Sheets that contain titanium: ionisation energy, band gap and electron affinity

The table below gives the ionisation energy, band gap and electron affinity of 7 sheets that contain titanium, calculated with HSE06 in VASP. Prior to these calculations, all structures had been relaxed using r2SCAN+D3(BJ).

```
crystal	form	ionisation energy (eV)	band gap (eV)	electron affinity (eV)
Hf3TiS8	single layer	6.8	1.640	5.2
ZrHf2TiS8	3 layers	6.8	1.509	5.3
Hf2TiS6	single layer	6.7	1.456	5.3
Hf4TiSnS12	2 layers	7.0	1.371	5.6
TiZnAs2S8	single layer	6.6	1.357	5.2
TiSn3SeS7	2 layers	7.1	1.317	5.7
Hf2TiSe3S3	2 layers	6.1	0.978	5.1
```

Crystals with a larger electron affinity tend, on the whole, to have a higher ionisation energy as well. Hf2TiS6 and Hf3TiS8 illustrate an exception: the electron affinity of Hf2TiS6 (5.3 eV) is larger than that of Hf3TiS8 (5.2 eV), but the ionisation energy of Hf2TiS6 (6.7 eV) is lower than that of Hf3TiS8 (6.8 eV). In terms of electron affinity, TiSn3SeS7 (5.7 eV) and Hf2TiSe3S3 (5.1 eV) mark the two ends of the range.